For 7 crystals that contain hafnium, the table gives maximum atomic spin moment and formation energy. The values come from PBEsol calculations that I run in Quantum ESPRESSO. No calculation goes into the mean atomic mass. The formula fixes it.

| crystal | mean atomic mass (u) | max. spin moment of an atom (μB) | formation energy (eV/atom) |
|---|---|---|---|
| HfTi2VO8 (Cmmm) | 37.8 | 0.696 | -3.03 |
| HfVO4 (P2_1/c) | 48.9 | 0.791 | -2.95 |
| BaHfFeO4 (I4mm) | 62.2 | 2.073 | -2.48 |
| HfTi2CrN4 (Pmmm) | 47.8 | 1.782 | -1.59 |
| HfIn2Cu2SnO8 (Imm2) | 55.9 | 0.144 | -1.58 |
| HfVCu2O4 (P4/mmm) | 52.6 | 1.780 | -1.53 |
| Zr2HfTiSe8 (Pmm2) | 86.7 | 0.446 | -0.95 |

HfTi2VO8 has the lowest formation energy, -3.03 eV/atom, and Zr2HfTiSe8 the highest, -0.95 eV/atom. As a rule, though not a strict one, a crystal with a higher mean atomic mass also has a higher formation energy. Against this tendency, BaHfFeO4 has a higher mean atomic mass than HfVCu2O4 (62.2 u against 52.6 u) and yet a lower formation energy (-2.48 eV/atom against -1.53 eV/atom). The crystals that contain vanadium (3 of them) have a mean formation energy of -2.50 eV/atom, the others one of -1.65 eV/atom.

The calculations do not tell us whether every one of these crystals can be made, and some are known only on paper.